Crystals with the rock-salt structure and their lattice parameter a and band gap

Each row is one of 8 crystals with the rock-salt structure. The columns give the lattice parameter a and band gap. These are calculated values (WC, SIESTA).

```
crystal  a (Å)  band gap (eV)
LuBi      6.14            0.0
SnSe      6.00            0.0
CsH       6.27            2.2
RbH       5.95            2.7
KH        5.62            3.3
NaH       4.81            3.7
LiBr      5.45            4.9
LiH       4.00            2.9
```

Going down a group gives this series: LiH 2.9 eV, NaH 3.7 eV, KH 3.3 eV, RbH 2.7 eV, CsH 2.2 eV. The band gap shows no steady rise or fall. As a rule, a larger band gap comes with a smaller lattice parameter a. There may be exceptions. Not all crystals follow it. LiBr has a larger band gap than LiH, 4.9 eV versus 2.9 eV. Its lattice parameter a, however, is larger: 5.45 Å versus 4.00 Å.